## Calculated energy above the bulk, work function and mean nearest-neighbour distance of sheets that contain niobium

For 8 sheets that contain niobium, the energy above the bulk, work function and mean nearest-neighbour distance were calculated with PBE+D3(BJ), using GPAW, and are collected in the table that follows.

| crystal | form | energy above the bulk (J/m²) | work function (eV) | mean nearest-neighbour distance (Å) |
|---|---|---|---|---|
| NbBiCl | 3 layers | 0.485 | 3.8 | 2.695 |
| NbSbSe4 | 2 layers | 0.452 | 5.2 | 2.599 |
| ZrHfNbS6 | single layer | 0.472 | 5.4 | 2.506 |
| NbWSe2S2 | single layer | 0.626 | 5.6 | 2.463 |
| NbSnSeS3 | 2 layers | 0.422 | 5.5 | 2.497 |
| TaNb2Se6 | single layer | 0.648 | 4.9 | 2.577 |
| TaNbO4 | single layer | 0.450 | 6.9 | 2.026 |
| NbWO4 | single layer | 0.470 | 7.2 | 2.036 |

A general tendency may be observed here: the larger the mean nearest-neighbour distance, the smaller, as a rule, the work function. The tendency does not hold in every case. Compare NbSbSe4 and TaNb2Se6: the former has the larger mean nearest-neighbour distance (2.599 Å against 2.577 Å), but its work function is larger (5.2 eV against 4.9 eV).